# Calculated density, bulk modulus, maximum zone-centre phonon frequency without LO shift and shear modulus of crystals that contain sulfur

For each of 8 crystals that contain sulfur, the table lists the density, bulk modulus, maximum zone-centre phonon frequency without LO shift and shear modulus. These are computed values, obtained with PET-OMat-S+D3(BJ) as implemented in UPET 0.3.1.

| crystal | structure | density (g/cm³) | bulk modulus (GPa) | max. phonon at Γ, no LO shift (cm⁻¹) | shear modulus (GPa) |
|---|---|---|---|---|---|
| ScInB2S6 | R-3 | 3.27 | 75.5 | 836.34 | 32.5 |
| MnS2 | P-1 | 4.22 | 51.0 | 478.34 | 33.5 |
| Zn7Se2S5 | R3m | 4.52 | 71.9 | 336.29 | 32.1 |
| ZrSn2Se2S4 | P3m1 | 4.88 | 40.5 | 345.66 | 23.3 |
| In3BiS6 | P2_1/m | 5.42 | 40.2 | 334.13 | 20.8 |
| Cd3TeSeS | P3m1 | 5.43 | 47.6 | 280.89 | 13.6 |
| Zr2Hf3SeS9 | Cm | 5.47 | 40.9 | 337.84 | 28.1 |
| ZnHg4Se3S2 | Imm2 | 7.32 | 52.3 | 293.47 | 15.2 |

On the whole, a higher maximum zone-centre phonon frequency without LO shift goes together with a higher shear modulus in this table. Compare ZrSn2Se2S4 with Zn7Se2S5. The maximum zone-centre phonon frequency without LO shift of ZrSn2Se2S4 is higher (345.66 cm⁻¹ against 336.29 cm⁻¹), while its shear modulus is lower (23.3 GPa against 32.1 GPa), contrary to the tendency. The maximum zone-centre phonon frequency without LO shift ranges from 280.89 cm⁻¹ for Cd3TeSeS to 836.34 cm⁻¹ for ScInB2S6.